Calculated density of states near the Fermi level and volume per atom of crystals of three elements

The density of states near the Fermi level and volume per atom shown below were not measured but calculated, with r2SCAN in the unnamed code, for 6 crystals of three elements.

| crystal | DOS within 0.2 eV of the Fermi level (states/eV per atom) | volume per atom (Å³) |
|---|---|---|
| GaIn2Sb3 (P3m1) | 0.02 | 33.115 |
| MnAg2N2 (P-3m1) | 0.23 | 11.880 |
| HfPdSi2 (Pmc2_1) | 0.28 | 16.372 |
| TaAlCu2 (P4mm) | 0.37 | 13.838 |
| AlWMo2 (P4_2/mmc) | 0.42 | 15.200 |
| LaInPb (I4_1md) | 0.56 | 31.950 |

Knowing the volume per atom of a crystal in this table does not tell us much about its density of states near the Fermi level, since the two show no clear relation here. If we sort the table by volume per atom, GaIn2Sb3 comes out on top with 33.115 Å³, and MnAg2N2 sits at the bottom with 11.880 Å³.